## Computed band gap and ionisation energy for a set of films with (001) faces

Listed here are 8 films with (001) faces together with their band gap and ionisation energy, as calculated in VASP at the r2SCAN+D4 level. All structures used here had previously been relaxed with r2SCAN.

| crystal | crystal structure | film | band gap (eV) | ionisation energy (eV) |
|---|---|---|---|---|
| LiInSi2O6(001) | C2/c | 10.1 Å | 2.226 | 6.240 |
| MgH2(001) | rutile | 18.0 Å | 4.023 | 5.682 |
| CsI(001) | rock salt | 15.6 Å | 4.493 | 5.668 |
| NaHS(001) | P2_1/m | 11.6 Å | 3.977 | 5.472 |
| BaCeO3(001) | Pnma | 12.4 Å | 2.296 | 5.321 |
| InAs(001) | Pa-3 | 11.1 Å | 0.617 | 5.003 |
| YbTe(001) | rock salt | 12.5 Å | 1.942 | 4.980 |
| NaMgSb(001) | P4/nmm | 7.6 Å | 1.770 | 3.269 |

- As a rule, though not always, a higher ionisation energy comes with a larger band gap.
- The tendency does not hold for LiInSi2O6(001) and CsI(001). Although LiInSi2O6(001) has a higher ionisation energy (6.240 eV, against 5.668 eV for CsI(001)), its band gap of 2.226 eV is smaller than the 4.493 eV of CsI(001).
- The largest band gap here belongs to CsI(001) (4.493 eV), and the smallest to InAs(001) (0.617 eV).